Calculated values of change in volume per atom, density of states near the Fermi level and distance to the site's neighbours: point defects in crystals that contain tellurium

This entry collects change in volume per atom, density of states near the Fermi level and distance to the site's neighbours for 7 point defects in crystals that contain tellurium. The values come from r2SCAN+D3(BJ) calculations carried out in VASP.

```
crystal    crystal structure                      defect  change in volume (%)  DOS within 0.4 eV of the Fermi level (states/eV per atom)  mean distance to neighbours (Å)
ZrTe2              CdI2 type  Hf-doped, cell of 27 atoms                 -0.04                                                      0.243                           2.8784
HfSiTe                P4/nmm                      25% Zr                  0.12                                                      0.212                           2.8529
Hf3Te2                I4/mmm   I-doped, cell of 25 atoms                  0.35                                                      0.498                           2.9888
PtTe                    R-3m  Bi-doped, cell of 28 atoms                  0.39                                                      0.429                           2.7001
Zr3Te2                I4/mmm   I-doped, cell of 25 atoms                  0.41                                                      0.571                           3.0029
As2TeC2                P-3m1   I-doped, cell of 35 atoms                  0.50                                                      0.234                           2.4126
HfTaTe2S2               P3m1                    12.5% Br                  0.52                                                      0.391                           2.8588
```

There is a broad tendency for the distance to the site's neighbours and the density of states near the Fermi level to rise together, with some exceptions. The tendency does not hold for Hf-doped ZrTe2 and Bi-doped PtTe. Although Hf-doped ZrTe2 has a larger distance to the site's neighbours (2.8784 Å, against 2.7001 Å for Bi-doped PtTe), its density of states near the Fermi level of 0.243 states/eV per atom is lower than the 0.429 states/eV per atom of Bi-doped PtTe. Although the distance to the site's neighbours is nearly equal for Hf-doped ZrTe2 and HfTaTe2S2 with 12.5% Br (2.8784 Å against 2.8588 Å), their density of states near the Fermi level differs markedly: 0.243 states/eV per atom against 0.391 states/eV per atom.